## Computed shear modulus, mean nearest-neighbour distance and density of selected crystals of space group I4mm

Calculations with SevenNet-0 in SevenNet provided the shear modulus, mean nearest-neighbour distance and density of the 13 crystals of space group I4mm in the table. The column of mean atomic masses follows from the formulas and requires no calculation of the crystals.

```
crystal        shear modulus (GPa)  mean atomic mass (u)  mean nearest-neighbour distance (Å)  density (g/cm³)
Sr4BiSb                       9.43                113.54                                 3.37             4.82
LiLa3In4                      9.48                110.37                                 3.20             6.29
TiTaMo                       31.63                108.26                                 2.77            10.73
Ba2Pd4BiAs3                  10.59                113.41                                 2.75             7.53
MoSiGe                       54.05                 65.55                                 2.66             7.54
La4Sn3PbO4                   15.22                 98.58                                 2.63             6.82
SmMn2AlAs                    25.13                 72.43                                 2.56             7.03
Al6Co2Pt2RhRu                42.57                 72.82                                 2.55             9.10
ErMn2AlAs                    27.89                 75.81                                 2.54             7.62
LuMn2AlAs                    24.52                 77.35                                 2.52             7.91
Ti4V4Mn4FeCo3                41.50                 52.98                                 2.45             7.09
Sr3ZrRuO7                    58.85                 47.26                                 2.17             5.36
ZrNbCrN3                     96.04                 46.36                                 2.10             7.17
```

The shear modulus tends to decrease as the mean atomic mass increases: crystals whose mean atomic mass is higher mostly have a lower shear modulus. An exception is TiTaMo: its mean atomic mass is higher than that of SmMn2AlAs (108.26 u against 72.43 u), yet its shear modulus is higher (31.63 GPa against 25.13 GPa). ZrNbCrN3 has the highest shear modulus of all entries, 96.04 GPa, while Sr4BiSb has the lowest shear modulus, 9.43 GPa.